# Calculated Young's modulus and lattice parameter a of crystals of space group I-42d

The following table covers 13 crystals of space group I-42d. The Young's modulus and lattice parameter a given there were calculated in GPAW with PBEsol.

| crystal | Young's modulus (GPa) | a (Å) |
|---|---|---|
| Mg2GeO4 | 82 | 7.1247 |
| NaGaS2 | 30 | 6.3529 |
| Hg2SeS | 41 | 6.0239 |
| GaCuTe2 | 69 | 5.9877 |
| Cd2SeS | 46 | 5.9459 |
| ZnSnAs2 | 83 | 5.8395 |
| Ga2GeSe | 80 | 5.7383 |
| Al2GeSe | 78 | 5.7287 |
| ZnGeAs2 | 101 | 5.6608 |
| ZnSiAs2 | 111 | 5.5939 |
| BeGeAs2 | 129 | 5.3918 |
| Si2SnC | 172 | 5.2353 |
| CdGeN2 | 185 | 4.8871 |

Crystals with a larger lattice parameter a tend, on the whole, to have a lower Young's modulus. An exception can be seen in Mg2GeO4, whose lattice parameter a (7.1247 Å) is larger than that of Cd2SeS (5.9459 Å), while its Young's modulus (82 GPa) is higher than that of Cd2SeS (46 GPa). The mean Young's modulus is 39 GPa for the 3 crystals that contain sulfur, against 109 GPa for the rest.